**Calculated elastic constant C33, birefringence and electronic permittivity of crystals that contain sulfur**

Below are 14 crystals that contain sulfur with their elastic constant C33, birefringence and electronic permittivity. The values come from calculations with PBEsol, run in the unnamed plane-wave code.

\begin{tabular}{lrrr}
\hline
crystal & C33 (GPa) & birefringence, extraordinary less ordinary index & electronic relative permittivity \\
\hline
NaGaSnS4 (I-4) & 22.12 & -0.0044 & 5.116 \\
AlAuS2 (P6\_3/mmc) & 351.99 & 0.3636 & 8.116 \\
AlGaS5 (I-4) & 124.85 & -0.6646 & 8.773 \\
Li3TaSe3S (R3m) & 14.89 & -0.0306 & 3.371 \\
Sr2MgS3 (P-3m1) & 103.32 & 0.0070 & 5.235 \\
ZnS (R3m) & 147.98 & 0.0107 & 6.071 \\
Na2CuPS4 (I-4) & 31.33 & -0.0958 & 5.716 \\
Mg4CdSe2S3 (R3m) & 82.55 & -0.0069 & 4.786 \\
LiTaCu2S4 (P-42m) & 37.47 & -0.4543 & 5.002 \\
Be4CdSe2S3 (R3m) & 183.49 & 0.0848 & 5.982 \\
RbInS2 (I4/mcm) & 91.95 & 0.3067 & 4.936 \\
Na2GaInS4 (I-4) & 26.84 & 0.0145 & 4.691 \\
Na3TaSe3S (R3m) & 10.82 & -0.0200 & 2.484 \\
LiMg2InS4 (I-42m) & 62.12 & 0.0307 & 4.597 \\
\hline
\end{tabular}

AlAuS2 has the highest elastic constant C33 in the table, 351.99 GPa. Na3TaSe3S has the lowest elastic constant C33, 10.82 GPa. Most pairs of crystals follow one pattern. The one with the higher elastic constant C33 also has the higher electronic permittivity. One exception is RbInS2 against Na2CuPS4. RbInS2 has the higher elastic constant C33 (91.95 GPa against 31.33 GPa), but its electronic permittivity is lower: 4.936 against 5.716. LiMg2InS4 against NaGaSnS4 is a further exception. For LiMg2InS4 the elastic constant C33 is 62.12 GPa, for NaGaSnS4 it is 22.12 GPa, so LiMg2InS4 has the higher elastic constant C33. The electronic permittivity of LiMg2InS4 is 4.597, which is lower than 5.116. Of these crystals, 4 contain sodium. Their mean elastic constant C33 is 22.78 GPa, against 120.06 GPa for the others.